**Table of change in volume per atom and distance to the site's neighbours for point defects in crystals that contain germanium**

The 20 point defects in crystals that contain germanium below are listed with their change in volume per atom and distance to the site's neighbours, computed by PBEsol in GPAW.

```
crystal     crystal structure                                              defect  change in volume (%)  mean distance to neighbours (Å)
SrPtGe3                  I4mm                                              20% Ca                −0.697                             3.38
GeSn2Te2Se               P3m1                          Sb-doped, cell of 24 atoms                −0.961                             2.98
SiGe6Sn5                 P3m1                                            5.56% Sb                 1.484                             2.78
WSiGe                    I4mm                                              20% Sb                 3.420                             2.75
Ta2NbGe6                 C222                                            16.7% Si                −1.555                             2.75
Ge4TeSe3                  R3m                           P-doped, cell of 32 atoms                −3.647                             2.64
Si2GeSn                 P-4m2       25% Mg, +2% biaxial strain in the (001) plane                 0.814                             2.59
ZrPtGe           half-Heusler                          Ta-doped, cell of 24 atoms                −0.648                             2.58
SiGe                     Pmma                          In-doped, cell of 32 atoms                 1.731                             2.55
Ge4Sn                    Imm2                                            6.25% As                 1.248                             2.52
Si3Ge3Sn2                P3m1  16.7% Al, −1.5% biaxial strain in the (0001) plane                 1.231                             2.52
Si4Ge3Sn                 Pmm2    12.5% P, +4.5% biaxial strain in the (010) plane                −0.041                             2.51
Si5Ge7                   P3m1                          Ga-doped, cell of 36 atoms                 0.440                             2.43
Si7Ge                      Cm                          Ga-doped, cell of 32 atoms                 0.072                             2.40
Ge7SnC4                    Cm                                              25% Ga                 9.996                             2.37
Si6GeC5                    R3                           P-doped, cell of 48 atoms                −0.842                             2.20
Si3Ge                      Cm                                             5.56% B                −3.765                             2.09
Ge2PbC3                  P3m1                          Al-doped, cell of 24 atoms                −2.469                             2.02
Ge3N4                   I-43d                           C-doped, cell of 28 atoms                 1.079                             1.91
Si5Ge2C3                   Cm                           P-doped, cell of 30 atoms                 1.135                             1.84
```

Extremes of change in volume per atom: maximum 9.996 % (Ge7SnC4 with 25% Ga), minimum −3.765 % (Si3Ge with 5.56% B). The data show no systematic dependence of distance to the site's neighbours on change in volume per atom.